Calculations with PET-OMAD-S, carried out in UPET 0.3.1, gave the maximum zone-centre phonon frequency without LO shift, elastic constant C44 and shear modulus of 11 crystals of space group P-4m2 shown in the table.

```
crystal     max. phonon at Γ, no LO shift (cm⁻¹)  C44 (GPa)  shear modulus (GPa)
ZnHg3Te4                                   172.4         21                 14.2
AlBP2                                      654.2         76                 60.9
Ni2HN                                     1439.7         47                 59.6
In2SbAs                                    198.4         28                 21.6
Na2LiInP2                                  374.5         21                 24.6
Li2CuS2                                    465.3          9                 13.9
Zr2Al3Ga3                                  304.7         60                 51.6
Hf2ZnCuSi4                                 365.6        104                 83.3
GePbC2                                     638.8         91                 78.8
Zn2SeS                                     284.4         42                 30.6
Ni2NCl                                     717.6          1                 14.1
```

On the whole, the elastic constant C44 and the shear modulus rose together: crystals whose elastic constant C44 was higher mostly also had a higher shear modulus. For In2SbAs and Na2LiInP2, the relation was reversed: In2SbAs had the higher elastic constant C44 (28 GPa, compared with 21 GPa), yet its shear modulus (21.6 GPa) was lower than that of Na2LiInP2 (24.6 GPa). Among these crystals, the elastic constant C44 reached its maximum of 104 GPa for Hf2ZnCuSi4 and its minimum of 1 GPa for Ni2NCl.